To get a feel for how such data can be read, we start from a table of 14 films with (110) faces that contain oxygen. Their surface energy and mean nearest-neighbour distance were calculated with MACE-MPA-0+D3(BJ) in MACE.

```
crystal	crystal structure	film	surface energy (J/m²)	mean nearest-neighbour distance (Å)
Cd2As2O7(110)	C2/m	10.9 Å	0.55	1.813
SnSiO4(110)	C222_1	15.3 Å	0.57	1.697
NaSbO2(110)	C2/c	9.2 Å	0.59	2.072
LaTaO4(110)	C2/m	7.7 Å	0.63	1.983
Ba2LiReO6(110)	Fm-3m	11.4 Å	0.95	2.083
Sc2Si2O7(110)	C2/m	5.1 Å	1.20	1.717
ZnO(110)	zinc blende	6.4 Å	1.24	1.930
Lu2Si2O7(110)	C2/m	10.6 Å	1.31	1.732
SiGeO4(110)	I4_1md	8.6 Å	1.36	1.777
Li2O(110)	antifluorite	13.1 Å	1.42	1.947
ZrSiO4(110)	I4_1/amd	9.4 Å	1.45	1.728
HfSiO4(110)	I4_1/amd	4.7 Å	1.55	1.734
SiO2(110)	C222_1	12.9 Å	1.77	1.600
HfO2(110)	I4_1/amd	4.2 Å	2.03	1.968
```

Sorting the table by surface energy leaves the values of mean nearest-neighbour distance in no recognisable order, so the two appear unrelated in this set. Reading down the column, we find that the surface energy is highest for HfO2(110), at 2.03 J/m², and lowest for Cd2As2O7(110), at 0.55 J/m².